### Calculated Fermi velocity, mean nearest-neighbour distance and formation energy of crystals of space group P4/mmm

This table holds calculated values of the Fermi velocity, mean nearest-neighbour distance and formation energy for 13 crystals of space group P4/mmm. All calculations used MS2 and were run in VASP.

```
crystal  mean Fermi velocity (×10⁵ m/s)  mean nearest-neighbour distance (Å)  formation energy (eV/atom)
CuAg                              10.06                                 2.69                       0.112
Ag3Au                             11.71                                 2.86                      -0.032
TaNbW2                             7.02                                 2.78                      -0.050
TiIn                               3.92                                 2.96                      -0.262
TiRu2Mo                            4.63                                 2.62                      -0.289
TaCo2Ir                            3.82                                 2.61                      -0.415
TiNbRu2                            3.78                                 2.66                      -0.499
TiTaRu2                            3.42                                 2.66                      -0.569
ZnPt                              11.81                                 2.65                      -0.570
ZnPd                              10.67                                 2.62                      -0.578
ZrNbCN                             7.86                                 2.25                      -1.028
HfTaCN                             9.17                                 2.23                      -1.167
ZrCrN2                             6.03                                 2.19                      -1.229
```

As a rule, the mean nearest-neighbour distance tends to be larger where the formation energy is higher. Against the tendency, the mean nearest-neighbour distance of CuAg is smaller than that of TiIn (2.69 Å against 2.96 Å), even though CuAg has the higher formation energy (0.112 eV/atom against -0.262 eV/atom). The largest mean nearest-neighbour distance belongs to TiIn, at 2.96 Å. The smallest belongs to ZrCrN2, at 2.19 Å.